Computed mean nearest-neighbour distance and Fermi velocity, crystals that contain aluminium

GPAW 26.7.0 was used with SCAN to calculate the mean nearest-neighbour distance and Fermi velocity of the 11 crystals that contain aluminium tabulated below.

```
crystal     structure  mean nearest-neighbour distance (Å)  mean Fermi velocity (×10⁵ m/s)
AlCu2Au         F-43m                                2.598                            12.7
Al3Cu      Cu3Au type                                2.747                            12.2
AlAu2Sn         P-6m2                                2.702                            11.4
Al2Ir    antifluorite                                2.519                             8.9
YAl3       Cu3Au type                                2.999                             8.4
Li2AlRh         F-43m                                2.570                             8.3
ZrAlCu2       Heusler                                2.678                             7.8
Al2CuPt          P3m1                                2.508                             7.3
AlRu        CsCl type                                2.574                             5.9
ScAl        CsCl type                                2.913                             4.9
AlIr        CsCl type                                2.571                             4.7
```

YAl3 has the largest mean nearest-neighbour distance of all entries, at 2.999 Å. At the other end is Al2CuPt, with 2.508 Å. The mean nearest-neighbour distance of a crystal here gives little indication of its Fermi velocity. Li2AlRh and AlIr have nearly the same mean nearest-neighbour distance (2.570 Å and 2.571 Å) but clearly different values of Fermi velocity (8.3 ×10⁵ m/s and 4.7 ×10⁵ m/s).